### Maximum shift of a host atom and outward shift of the neighbours across point defects in crystals that contain oxygen

Tabulated are calculated maximum shift of a host atom and outward shift of the neighbours (MACE-MPA-0+D3(BJ), MACE) for 14 point defects in crystals that contain oxygen.

| crystal | crystal structure | defect | max. shift of a host atom (Å) | mean outward shift of neighbours (Å) |
|---|---|---|---|---|
| MgZnO2 | R-3m | O vacancy, cell of 27 atoms | 0.30 | −0.093 |
| MgZnCdO3 | P3m1 | O vacancy (next to 1 Cd and 3 Mg), cell of 23 atoms | 0.48 | −0.082 |
| LiInO2 | I4_1/amd | Li-on-In antisite, +1.2% biaxial strain in the (001) plane, cell of 32 atoms | 0.27 | −0.018 |
| SnO2 | P4_2/mnm | Sn vacancy, cell of 23 atoms | 0.11 | 0.063 |
| SrTiO3 | cubic perovskite | Sr vacancy, cell of 39 atoms | 0.08 | 0.083 |
| Cd2Sb2O7 | Fd-3m | Sb vacancy, cell of 43 atoms | 0.18 | 0.087 |
| MgZn2O3 | P-3m1 | Zn vacancy, cell of 23 atoms | 0.12 | 0.096 |
| LaYAl2O6 | R32 | O vacancy (6-fold site), cell of 39 atoms | 0.31 | 0.124 |
| MgV2O6 | Amm2 | O vacancy (1-fold site), cell of 35 atoms | 0.14 | 0.140 |
| Na2PbO2 | P2_12_12_1 | O vacancy (next to 5 Na and 1 Pb), cell of 39 atoms | 0.22 | 0.143 |
| ZrTi2Pb3O9 | Cmm2 | Zr-on-Ti antisite, cell of 30 atoms | 0.19 | 0.158 |
| AlGaIn2O6 | R3 | Al vacancy, cell of 39 atoms | 0.22 | 0.198 |
| HfO2 | P4_2/nmc | Hf vacancy, cell of 47 atoms | 0.28 | 0.217 |
| ZrHfO4 | Pmmn | O vacancy (site 3 of 4), cell of 47 atoms | 0.35 | 0.232 |

Across the table, the outward shift of the neighbours gives little indication of the maximum shift of a host atom.